# Fermi velocity, maximum atomic spin moment and degree of spin polarisation near the Fermi level computed for crystals that contain cobalt

The table lists Fermi velocity, maximum atomic spin moment and degree of spin polarisation near the Fermi level for 9 crystals that contain cobalt, calculated with LDA (VWN) in FLEUR. Prior to these calculations, all structures were relaxed with PBEsol. The mean atomic mass follows from the chemical formula and is therefore not an output of the calculations.

```
crystal	mean Fermi velocity (×10⁵ m/s)	max. spin moment of an atom (μB)	mean atomic mass (u)	degree of spin polarisation (%)
CoPt3 (Cu3Au type)	3.38	1.867	161	39.66
CoNiPt2 (Pmmm)	3.07	1.854	127	39.61
FeCoNiPt (Pmmm)	3.50	2.788	92	33.38
CoAg (P4/mmm)	2.62	1.712	83	75.46
NbCo (WC type)	3.18	0.569	76	6.83
CoCu (WC type)	2.87	1.512	61	67.24
FeCo2Ni (Pmm2)	2.38	2.310	58	43.19
AlCo (WC type)	4.19	0.562	43	5.18
CoO (rock salt)	1.54	2.265	37	67.56
```

Degree of spin polarisation near the Fermi level ranges from 5.18 % for AlCo to 75.46 % for CoAg. Degree of spin polarisation near the Fermi level and Fermi velocity tend to move in opposite directions in this table. CoPt3 and CoNiPt2 deviate from this tendency. CoPt3 has the higher degree of spin polarisation near the Fermi level of the two (39.66 % against 39.61 %), yet its Fermi velocity is higher than that of CoNiPt2 (3.38 ×10⁵ m/s against 3.07 ×10⁵ m/s). The degree of spin polarisation near the Fermi level is almost equal for CoCu (67.24 %) and CoO (67.56 %). The Fermi velocity, however, differs clearly: 2.87 ×10⁵ m/s against 1.54 ×10⁵ m/s.